This table contains calculated values of mean nearest-neighbour distance, effective electron mass, density and minimum direct gap for 12 crystals of four elements. All calculations were done in Quantum ESPRESSO using PBEsol.

\begin{tabular}{lrrrr}
\hline
crystal & mean nearest-neighbour distance (Å) & electron mass (mₑ) & density (g/cm³) & minimum direct gap (eV) \\
\hline
YScSi2O7 (C2) & 1.729 & 1.834 & 3.77 & 4.9 \\
NaPCO (R3m) & 1.680 & 1.518 & 1.60 & 3.2 \\
ZnCdMo2O8 (P2) & 1.868 & 1.478 & 5.93 & 2.3 \\
MgSc4ZnO8 (F-43m) & 2.042 & 0.561 & 4.00 & 3.6 \\
Mg4SiSnO8 (P3m1) & 1.863 & 0.415 & 3.90 & 3.0 \\
KLaSn2O6 (I-42m) & 2.167 & 0.322 & 6.41 & 1.7 \\
NbVAg2O6 (Fm-3m) & 2.048 & 0.276 & 6.67 & 0.4 \\
Ga3InCd2O8 (R-3m) & 2.044 & 0.185 & 6.69 & 1.4 \\
Mg3Cd3SeS5 (P3m1) & 2.480 & 0.179 & 3.71 & 1.6 \\
Mg2ZnCdTe4 (Pm) & 2.712 & 0.109 & 4.76 & 1.2 \\
AlGa7As5P3 (Pm) & 2.393 & 0.071 & 4.70 & 0.9 \\
Zn3Hg2SeS4 (R3m) & 2.367 & 0.064 & 6.03 & 0.4 \\
\hline
\end{tabular}

There is a tendency for the mean nearest-neighbour distance to be smaller in crystals whose effective electron mass is larger. The trend is broken by KLaSn2O6 and Ga3InCd2O8. With 0.322 mₑ, KLaSn2O6 has a larger effective electron mass than Ga3InCd2O8 with 0.185 mₑ, but the mean nearest-neighbour distance of KLaSn2O6 (2.167 Å) is larger than that of Ga3InCd2O8 (2.044 Å). Mg3Cd3SeS5 and Zn3Hg2SeS4 also deviate from the trend: Mg3Cd3SeS5 has the larger effective electron mass (0.179 mₑ against 0.064 mₑ), but its mean nearest-neighbour distance is larger (2.480 Å against 2.367 Å). The mean nearest-neighbour distance is largest for Mg2ZnCdTe4 (2.712 Å) and smallest for NaPCO (1.680 Å).